Here are the maximum zone-centre phonon frequency without LO shift, formation energy, volume per atom and minimum optical phonon frequency I got for 13 crystals that contain silver. All values were calculated in UPET with PET-OMat-S.

| crystal | max. phonon at Γ, no LO shift (cm⁻¹) | formation energy (eV/atom) | volume per atom (Å³) | min. optical phonon at Γ (cm⁻¹) |
|---|---|---|---|---|
| Ag2AuSn (P3m1) | 148.3 | 0.035 | 20.052 | 39.0 |
| AgInTe2 (P-4m2) | 161.5 | -0.295 | 35.037 | 31.7 |
| AgSbS2 (Pmmm) | 253.5 | -0.025 | 25.204 | 28.2 |
| NiCuAgPt (Pmmm) | 235.8 | 0.009 | 13.879 | -36.9 |
| Al4Ni2AgRu (P4/mmm) | 339.5 | -0.473 | 13.470 | 95.1 |
| MgGa2AgGe2 (P3m1) | 190.8 | 0.041 | 19.748 | 57.4 |
| Ag3BrCl2 (P-6m2) | 190.1 | -0.495 | 23.316 | -41.1 |
| MgZnAg2H6 (Fm-3m) | 1581.8 | 0.401 | 10.285 | -855.2 |
| AgBi2 (Cmcm) | 97.0 | 0.120 | 29.483 | 34.5 |
| CoCuAgPt (Pmmm) | 211.9 | 0.152 | 14.200 | 96.9 |
| LiAg2BN2 (I4/mmm) | 1661.9 | 0.144 | 14.246 | -189.0 |
| Co2AgPd2Si5 (P4mm) | 346.1 | -0.159 | 13.518 | -52.3 |
| NiCu4AgBi2 (Pm) | 207.1 | 0.132 | 16.837 | 50.9 |

Crystals with a higher maximum zone-centre phonon frequency without LO shift mostly had a smaller volume per atom. This did not hold for AgSbS2 compared with MgGa2AgGe2. With a higher maximum zone-centre phonon frequency without LO shift of 253.5 cm⁻¹ against 190.8 cm⁻¹, AgSbS2 still had a larger volume per atom, 25.204 Å³ against 19.748 Å³. Another exception was LiAg2BN2. Its maximum zone-centre phonon frequency without LO shift of 1661.9 cm⁻¹ was higher than the 339.5 cm⁻¹ of Al4Ni2AgRu, but its volume per atom, 14.246 Å³, was larger than the 13.470 Å³ of Al4Ni2AgRu. The maximum zone-centre phonon frequency without LO shift ranged from 97.0 cm⁻¹ for AgBi2 up to 1661.9 cm⁻¹ for LiAg2BN2.

The table of phonon frequencies used negative values to mark imaginary frequencies. A structure with one of these was not stable as it stood. The calculations did not establish that every crystal here can be made. Several are known only on paper.